Calculated bulk modulus and shear modulus of crystals that contain gallium

We ran PBEsol calculations in the unnamed plane-wave code for 12 crystals that contain gallium. The table shows the resulting bulk modulus and shear modulus.

| crystal | structure | bulk modulus (GPa) | shear modulus (GPa) |
|---|---|---|---|
| Al2GaCo3 | P4/mmm | 197 | 109.07 |
| AlGa3O6 | R3 | 225 | 106.99 |
| Al2Ga4P3N3 | C222 | 123 | 68.73 |
| Al3Ga3AsP5 | Cm | 83 | 47.60 |
| Ga2InP3 | P6_3mc | 76 | 42.84 |
| AlGa2As3 | I-4m2 | 70 | 41.86 |
| Al3GaIn2P6 | Cm | 79 | 41.38 |
| Ga4SiGeS2 | I-4 | 64 | 35.86 |
| Al3Ga2InSb6 | P3m1 | 50 | 26.61 |
| AlGaInSb3 | Cm | 49 | 26.58 |
| Ga2CuAgTe3Se | Pc | 53 | 20.21 |
| NaGaS2 | I-42d | 36 | 11.32 |

- The highest bulk modulus is found for AlGa3O6 (225 GPa), the lowest bulk modulus for NaGaS2 (36 GPa).
- The bulk modulus and the shear modulus mostly go together: a higher bulk modulus usually means a higher shear modulus.
- AlGa3O6 and Al2GaCo3 break the trend. With 225 GPa, the bulk modulus of AlGa3O6 is higher than the 197 GPa of Al2GaCo3. The shear modulus of AlGa3O6 is lower, though: 106.99 GPa against 109.07 GPa.
- Of the crystals, 8 contain aluminium. Their mean bulk modulus is 110 GPa, against 57 GPa for the others.